For 9 crystals of space group I4/m, we collect here the formation energy, volume per atom and density as obtained from PBE calculations carried out in SIESTA. Unlike the other columns, the mean atomic mass is fixed by the formula and needs no calculation.

```
crystal    formation energy (eV/atom)  volume per atom (Å³)  density (g/cm³)  mean atomic mass (u)
Zr4HfO10                      -3.4270                 11.19             6.96                  46.9
Ca2TiMoO6                     -2.8123                 11.84             4.49                  32.0
Co4NiSi10                     -0.4204                 13.03             4.89                  38.4
Sr2ZnMoO6                     -2.4677                 12.85             5.59                  43.3
Zr4HfS10                      -1.3438                 20.56             4.65                  57.6
Ca2TiSnO6                     -2.7736                 12.31             4.62                  34.3
Nb4C5                         -0.1158                 12.23             6.51                  48.0
Zr4HfSe10                     -1.0422                 24.38             6.05                  88.9
NiIr4Si10                     -0.4417                 15.28             8.03                  73.9
```

In most cases, a crystal with a larger volume per atom than another also has a higher mean atomic mass. Not every pair follows this pattern. Although Co4NiSi10 has a larger volume per atom than Nb4C5, 13.03 Å³ versus 12.23 Å³, its mean atomic mass of 38.4 u is lower than that of Nb4C5, which is 48.0 u. Likewise, Ca2TiSnO6 has a larger volume per atom than Zr4HfO10 (12.31 Å³ and 11.19 Å³, respectively), but the mean atomic mass of Ca2TiSnO6 is lower: 34.3 u, compared with 46.9 u for Zr4HfO10. In the sequence Zr4HfO10 11.19 Å³, Zr4HfS10 20.56 Å³, Zr4HfSe10 24.38 Å³, where only one element changes down a group, each step brings an increase in volume per atom. The 3 crystals that contain zirconium have a mean volume per atom of 18.71 Å³, compared with 12.92 Å³ for the rest. The volume per atom ranges from 11.19 Å³ for Zr4HfO10 to 24.38 Å³ for Zr4HfSe10.